# Table of band gaps for crystals that contain barium

This table covers 13 crystals that contain barium. It gives their band gaps, calculated with r2SCAN+rVV10. The program was VASP. The crystal structures were relaxed beforehand with a different method, PBE. The mean atomic mass is not a calculated result. It follows from the formula.

```
crystal               band gap (eV)  mean atomic mass (u)
BaNa2MgP2O8 (P-3)             5.722                    28
BaSrTi2O6 (R-3m)              2.102                    42
Ba2SrTi3O9 (P-3m1)            2.110                    43
BaSr3Cl4F4 (I4mm)             6.249                    51
Ba2LaNi3O7 (Pmmm)             0.000                    54
BaSrCl2F2 (Imma)              6.163                    56
Ba2SnO4 (I4/mmm)              2.952                    65
Ba2SnPbO6 (P4/mmm)            0.000                    70
Ba2PdO3 (Immm)                0.231                    72
BaV2PbSe6 (P-6m2)             0.000                    92
Ba3Hf3Al2N2 (P-4m2)           0.000                   103
Ba3Hf3Al2P2 (P-4m2)           0.000                   106
Ba3Mg2Hf3Bi10 (Amm2)          0.000                   171
```

The mean atomic mass and the band gap tend to move in opposite directions. A higher mean atomic mass usually comes with a smaller band gap. An exception: BaSrCl2F2 has a higher mean atomic mass than BaSrTi2O6 (56 u against 42 u). Its band gap is larger all the same (6.163 eV against 2.102 eV). The tendency also fails for Ba2PdO3 compared with Ba2LaNi3O7. Ba2PdO3 has the higher mean atomic mass (72 u against 54 u). Its band gap is nevertheless larger (0.231 eV against 0.000 eV). For the 4 crystals that contain strontium, the band gap averages 4.156 eV. The remaining crystals average 0.989 eV.